### Density of states near the Fermi level, maximum atomic spin moment and change in volume per atom of point defects in crystals that contain ruthenium

This section treats 9 point defects in crystals that contain ruthenium. The table gives their density of states near the Fermi level, maximum atomic spin moment and change in volume per atom, each computed with PBEsol in the unnamed code.

| crystal | crystal structure | defect | DOS within 0.4 eV of the Fermi level (states/eV per atom) | max. spin moment of an atom (μB) | change in volume (%) |
|---|---|---|---|---|---|
| CoNiRu2 | Pmmm | 25% Fe | 1.330 | 2.320 | -2.6 |
| CoRu6Mo3 | P3m1 | 11.1% Cr | 1.016 | 1.327 | -0.9 |
| RuO2 | P4_2/mnm | Mn-doped, cell of 24 atoms | 0.657 | 2.199 | -1.4 |
| BaRuO3 | cubic perovskite | Na-doped, cell of 35 atoms | 0.657 | 0.712 | -1.6 |
| FeRuBi2O6 | R3 | Ni-doped, cell of 40 atoms | 0.612 | 3.345 | -0.6 |
| AlRu | CsCl type | 12.5% Gd | 0.520 | 6.994 | 7.3 |
| Sr2RuSnO6 | I4/m | V-doped, cell of 40 atoms | 0.364 | 0.980 | -0.8 |
| LaRu4P12 | Im-3 | Mn-doped, cell of 34 atoms | 0.261 | 1.620 | -0.4 |
| Sr3ZrTiRuO9 | P3m1 | 11.1% La | 0.218 | 0.894 | 0.1 |

As a rule, though not without exception, the crystals with the higher density of states near the Fermi level show the smaller change in volume per atom. Compare AlRu with 12.5% Gd with Mn-doped LaRu4P12. The density of states near the Fermi level of AlRu with 12.5% Gd is higher (0.520 states/eV per atom against 0.261 states/eV per atom), while its change in volume per atom is larger (7.3 % against -0.4 %). Among these crystals, CoNiRu2 with 25% Fe has the highest density of states near the Fermi level, 1.330 states/eV per atom, and Sr3ZrTiRuO9 with 11.1% La the lowest, 0.218 states/eV per atom.